Results for crystals that contain tungsten: density of states near the Fermi level and volume per atom

Using r2SCAN in VASP, we computed the density of states near the Fermi level and volume per atom of 13 crystals that contain tungsten. The table summarizes these results. We list the mean atomic mass for reference. It derives from the formula, not from the calculations.

```
crystal,DOS within 0.2 eV of the Fermi level (states/eV per atom),mean atomic mass (u),volume per atom (Å³)
ZrWMo2N4 (P2/m),0.449,65.37,10.6
AlW3Mo4 (P2),0.511,120.29,15.7
ReW3 (Immm),0.581,184.43,15.7
NbW4Mo2 (Cm),0.384,145.74,16.1
WMoSiC (P3m1),0.314,79.97,12.5
Cr3W2N5 (P-6m2),0.813,59.37,9.1
Ta2WMo3 (Amm2),0.478,138.93,16.4
NbWSiC (R3m),0.746,79.21,13.6
TiNbW2Si4 (Pmm2),0.451,77.60,14.9
ZrW2N3 (P-3m1),0.418,83.49,10.8
WMo3 (P2_1/m),0.784,117.92,16.1
TaNbWMo3 (Cmm2),0.488,124.26,16.4
TaW3 (Ama2),0.610,183.12,16.7
```

The density of states near the Fermi level spans from 0.314 states/eV per atom for WMoSiC to 0.813 states/eV per atom for Cr3W2N5. The table gives no clear link between the density of states near the Fermi level and the volume per atom. A similar density of states near the Fermi level does not imply a similar volume per atom here. ZrWMo2N4 and TiNbW2Si4 have densities of states near the Fermi level of 0.449 states/eV per atom and 0.451 states/eV per atom but volumes per atom of 10.6 Å³ and 14.9 Å³.